### Bulk modulus and volume per atom of crystals that contain rhodium

The table holds calculated bulk modulus and volume per atom for 12 crystals that contain rhodium. The method was PET-OMAD-S, and the program was UPET 0.3.1. The mean atomic mass does not come from the calculations. It is found from the formula alone.

| crystal | structure | bulk modulus (GPa) | volume per atom (Å³) | mean atomic mass (u) |
|---|---|---|---|---|
| SrRh2P2 | I4/mmm | 82.0 | 17.91 | 71.1 |
| RhPbBi | Ima2 | 91.8 | 22.08 | 173.0 |
| Mg2AgRh | Heusler | 94.1 | 15.85 | 64.8 |
| RhTe | zinc blende | 103.1 | 25.17 | 115.3 |
| YRh | CsCl type | 110.4 | 19.30 | 95.9 |
| NbRhPb | half-Heusler | 143.4 | 19.99 | 134.3 |
| ScAlRh2 | P4/mmm | 166.5 | 14.54 | 69.4 |
| Al2NiRh | P4/mmm | 172.8 | 12.54 | 53.9 |
| Al3NiPtRh | P4mm | 177.0 | 13.06 | 72.9 |
| Al3CoRh2 | P-3m1 | 187.5 | 12.54 | 57.6 |
| AlCuRh2 | P4/mmm | 199.5 | 12.75 | 74.1 |
| NbRh | P4/mmm | 218.2 | 15.31 | 97.9 |

Crystals with a higher bulk modulus mostly have a smaller volume per atom. Compare NbRh and Al2NiRh. The bulk modulus is higher for NbRh, 218.2 GPa against 172.8 GPa. Still, the volume per atom of NbRh is larger, 15.31 Å³ against 12.54 Å³.